## Calculated densities of states near the Fermi level across crystals that contain cobalt

Using RPBE in SIESTA, we calculated the densities of states near the Fermi level of 6 crystals that contain cobalt, and the results are listed below. Structure relaxation was done separately, with PBEsol, ahead of the calculations reported here. Mean atomic mass needs no calculation of the crystal. It is fixed by the formula.

```
crystal    structure  mean atomic mass (u)  DOS within 0.2 eV of the Fermi level (states/eV per atom)
La2TiCoO6     P4/mmm                 48.06                                                       0.13
CoIr2Si6       P-3m1                 67.99                                                       0.32
Co3Cu3Sn2       Amm2                 75.61                                                       0.97
YCo2Ge2       I4/mmm                 70.41                                                       0.63
Co3PtGeS2       R-3m                 72.66                                                       0.76
Al4Co           Ccce                 33.37                                                       0.67
```

At the top end of the density of states near the Fermi level range sits Co3Cu3Sn2 with 0.97 states/eV per atom, and at the bottom end sits La2TiCoO6 with 0.13 states/eV per atom. There is a general tendency for the density of states near the Fermi level to be higher in crystals whose mean atomic mass is higher. Counterexample: CoIr2Si6, mean atomic mass 67.99 u, density of states near the Fermi level 0.32 states/eV per atom, against Al4Co, mean atomic mass 33.37 u, density of states near the Fermi level 0.67 states/eV per atom. The mean atomic mass is higher for CoIr2Si6, the density of states near the Fermi level lower.